## Minimum direct gap, ionisation energy and electron affinity of films with (11-20) faces

For 8 films with (11-20) faces we calculated minimum direct gap, ionisation energy and electron affinity with PBE+D3(BJ), using CP2K, and collected the results in the table. Structural relaxation was done beforehand, with PBE.

```
crystal             crystal structure    film  minimum direct gap (eV)  ionisation energy (eV)  electron affinity (eV)
Cs2O(11-20)                      R-3m  12.8 Å                      0.6                     2.0                   1.468
KSbO3(11-20)                      R-3   5.5 Å                      2.3                     5.9                   3.580
MgZnO2(11-20)                    P3m1   8.2 Å                      2.1                     5.7                   3.630
Al3In2Sb4As(11-20)                R3m   4.4 Å                      1.5                     5.1                   3.712
GaAlSb2(11-20)                    R3m   8.8 Å                      1.0                     4.7                   3.966
GeSn4C3(11-20)                    R3m   3.8 Å                      0.6                     5.0                   4.338
Ga3SbAs2(11-20)                  P3m1   6.3 Å                      0.5                     4.8                   4.461
GaIn4P5(11-20)                    R3m   6.2 Å                      0.9                     5.4                   4.656
```

KSbO3(11-20) tops the table in minimum direct gap with 2.3 eV, while Ga3SbAs2(11-20) comes last with 0.5 eV. Crystals with a larger minimum direct gap mostly have a higher ionisation energy as well. An exception appears with GaAlSb2(11-20) (minimum direct gap 1.0 eV, ionisation energy 4.7 eV) and GeSn4C3(11-20) (minimum direct gap 0.6 eV, ionisation energy 5.0 eV): the crystal with the larger minimum direct gap, GaAlSb2(11-20), has the lower ionisation energy. A mean minimum direct gap of 1.7 eV holds for the 3 crystals that contain oxygen, compared with 0.9 eV for the others.